### Distance to the site's neighbours, density of states near the Fermi level and change in volume per atom computed for point defects in crystals that contain titanium

The table lists 11 point defects in crystals that contain titanium with their distance to the site's neighbours, density of states near the Fermi level and change in volume per atom. Every value comes from my HSE06 calculations in the unnamed code.

| crystal | crystal structure | defect | mean distance to neighbours (Å) | DOS within 0.4 eV of the Fermi level (states/eV per atom) | change in volume (%) |
|---|---|---|---|---|---|
| Zr3Ti3SiGe2 | P-62m | As-doped, cell of 54 atoms | 2.800 | 0.44 | -0.2 |
| Ti2Cu | I4/mmm | Zr-doped, cell of 27 atoms | 2.876 | 0.39 | 1.6 |
| TiAl2 | I4_1/amd | Ge-doped, cell of 24 atoms | 2.828 | 0.35 | -0.4 |
| TiAlCu2 | Heusler | Ge-doped, cell of 32 atoms | 2.622 | 0.34 | -0.1 |
| Ti2MoSi2 | P4/mbm | W-doped, cell of 30 atoms | 2.550 | 0.32 | 0.0 |
| Ti2InN | P6_3/mmc | Zr-doped, cell of 32 atoms | 2.212 | 0.39 | 1.7 |
| Ti3In | P6_3/mmc | Zr-doped, cell of 24 atoms | 2.984 | 0.67 | 1.5 |
| Ti2AlC | P6_3/mmc | S-doped, cell of 32 atoms | 2.250 | 0.32 | 2.0 |
| Ti2GaN | P6_3/mmc | 25% C | 2.077 | 0.30 | 1.4 |
| TiIr3 | Cu3Au type | Nb-doped, cell of 32 atoms | 2.724 | 0.49 | 0.5 |
| TiAl3 | Cu3Au type | Nb-doped, cell of 32 atoms | 2.815 | 0.45 | 0.2 |

Of all the crystals here, Zr-doped Ti3In has the largest distance to the site's neighbours, 2.984 Å, and Ti2GaN with 25% C the smallest distance to the site's neighbours, 2.077 Å. Where the distance to the site's neighbours is larger, the density of states near the Fermi level is mostly higher as well. Compare Zr-doped Ti2Cu with Nb-doped TiIr3. The distance to the site's neighbours of Zr-doped Ti2Cu is 2.876 Å, that of Nb-doped TiIr3 2.724 Å, but the density of states near the Fermi level of Zr-doped Ti2Cu, 0.39 states/eV per atom, is lower than that of Nb-doped TiIr3, 0.49 states/eV per atom. Ge-doped TiAlCu2 and Zr-doped Ti2InN likewise do not fit. Although the distance to the site's neighbours of Ge-doped TiAlCu2 is larger (2.622 Å versus 2.212 Å), Ge-doped TiAlCu2 has a density of states near the Fermi level of 0.34 states/eV per atom, which is lower than the 0.39 states/eV per atom I got for Zr-doped Ti2InN.